Minimum direct gaps of crystals that contain germanium

We calculate the minimum direct gaps of 14 crystals that contain germanium. We use HSE06@PBE and run the calculations in GPAW. The table below shows the results. The geometries are those relaxed with PBEsol, not with the method used for the values. The column of mean atomic mass needs no calculation. The formula determines it.

| crystal | mean atomic mass (u) | minimum direct gap (eV) |
|---|---|---|
| Si7Ge (Amm2) | 33.7 | 1.2 |
| Si4GeC5 (I-4) | 24.5 | 3.0 |
| HfSi2GeSn2N8 (Cm) | 46.9 | 2.2 |
| Cd2SiGeN4 (P2_1) | 47.7 | 2.9 |
| ZrGe3O8 (Pmmm) | 36.4 | 3.0 |
| ZrSiGe2O8 (C2/m) | 32.7 | 4.1 |
| Li2GePbSe4 (I-4) | 76.2 | 1.9 |
| HfSi2Ge3N8 (Pm) | 40.3 | 3.8 |
| LiGeBS4 (I-4) | 31.2 | 4.1 |
| Ge2SeSO6 (Pm) | 35.2 | 4.0 |
| CdGeP2 (I-42d) | 61.7 | 1.6 |
| Mg2SiGeN4 (Pc) | 25.7 | 5.0 |
| MgGeSb2 (Pna2_1) | 85.1 | 1.0 |
| GeSnO4 (I4_1/a) | 42.6 | 3.0 |

The minimum direct gap ranges from 1.0 eV for MgGeSb2 to 5.0 eV for Mg2SiGeN4. The table shows a trend. The mean atomic mass is usually lower in crystals whose minimum direct gap is larger. Si7Ge has a minimum direct gap of 1.2 eV and a mean atomic mass of 33.7 u. Cd2SiGeN4 has a larger minimum direct gap, 2.9 eV. Its mean atomic mass, 47.7 u, is nonetheless higher. This pair goes against the trend.

These results say nothing about whether each crystal can be made. Some of the crystals exist only on paper.